**Point defects in crystals that contain oxygen: maximum gap near the Fermi level, distance to the site's neighbours and change in volume per atom**

For 7 point defects in crystals that contain oxygen, the table gives the maximum gap near the Fermi level, distance to the site's neighbours and change in volume per atom as calculated with HSE12. The calculations were run in the unnamed plane-wave code.

```
crystal,crystal structure,defect,max. gap near the Fermi level (eV),mean distance to neighbours (Å),change in volume (%)
BaGeB2O6,R-3,12.5% Al,6.466,1.749,2.044
GaCuO2,Pna2_1,"Al-doped, cell of 32 atoms",1.693,1.764,-0.705
Zr3TiO8,P-43m,"Hf-doped, cell of 48 atoms",5.835,1.992,0.739
Ga2O3,C2/m,"Ca-doped, cell of 30 atoms",2.331,2.136,4.637
ZnO,rock salt,"Se-doped, cell of 54 atoms",2.588,2.361,3.443
Ca2Ta2O7,Fd-3m,"Se-doped, cell of 44 atoms",3.429,2.424,3.490
Zn2BiSbO6,R-3,"Se-doped, cell of 30 atoms",4.126,2.606,8.687
```

There is a general tendency for the distance to the site's neighbours and the change in volume per atom to rise together, though not in every case. Al-doped GaCuO2 and BaGeB2O6 with 12.5% Al go against this. The distance to the site's neighbours of Al-doped GaCuO2 is larger (1.764 Å against 1.749 Å), but its change in volume per atom is smaller than that of BaGeB2O6 with 12.5% Al (-0.705 % against 2.044 %). Se-doped Zn2BiSbO6 has the largest change in volume per atom in the table, 8.687 %, and Al-doped GaCuO2 the smallest, -0.705 %.